### Crystals of four elements: minimum direct gap and effective electron mass

The table lists minimum direct gap and effective electron mass for 10 crystals of four elements. All values were calculated with vdW-DF-cx in SIESTA 5.4.2.

| crystal | structure | minimum direct gap (eV) | electron mass (mₑ) |
|---|---|---|---|
| ZnCd3Te2Se2 | Amm2 | 0.5 | 0.06 |
| LiLa4CuO8 | Cmmm | 0.7 | 2.61 |
| Be3HgTe2S2 | R3m | 1.0 | 0.21 |
| ZnSnSeS | R3m | 1.1 | 0.50 |
| Cd4P6ICl | C2 | 1.5 | 0.31 |
| Mg3Zn4Se4S3 | Imm2 | 1.9 | 0.16 |
| K2NaRhF6 | Fm-3m | 1.9 | 1.92 |
| TiHgCl2O2 | Pmm2 | 2.0 | 0.84 |
| Sc2AlGaO6 | Cm | 3.8 | 0.47 |
| K2HBrO | P2_1/m | 3.8 | 0.42 |

No clear trend links the minimum direct gap to the effective electron mass here.